## Density of states near the Fermi level and mean nearest-neighbour distance across films that contain calcium

Using the unnamed code with PBEsol, we obtained the density of states near the Fermi level and mean nearest-neighbour distance of 9 films that contain calcium, listed in the table below.

```
crystal,crystal structure,film,DOS within 0.2 eV of the Fermi level (states/eV per atom),mean nearest-neighbour distance (Å)
SrCaLi4(10-10),–,"11 Å, Sr at the surface",0.782,3.16
CaSb2(100),Cmcm,6.8 Å,0.518,3.06
CaGa2(10-10),P6_3/mmc,15.3 Å,0.478,2.77
CaGaPt(010),Pnma,8.8 Å,0.558,2.65
CaNiGe(100),P4/nmm,6.2 Å,0.654,2.51
Ca5Co6Pd4Si10(100),–,"10 Å, Pd at the surface",0.620,2.42
CaCo2Si2(100),I4/mmm,9.6 Å,0.665,2.37
CaFe2P2(100),I4/mmm,7.6 Å,0.721,2.31
SrCaVO4(001),–,"13 Å, Ca at the surface",0.408,2.07
```

We find no clear link between the density of states near the Fermi level and the mean nearest-neighbour distance for this set of crystals. The density of states near the Fermi level spans from 0.408 states/eV per atom for SrCaVO4(001) to 0.782 states/eV per atom for SrCaLi4(10-10).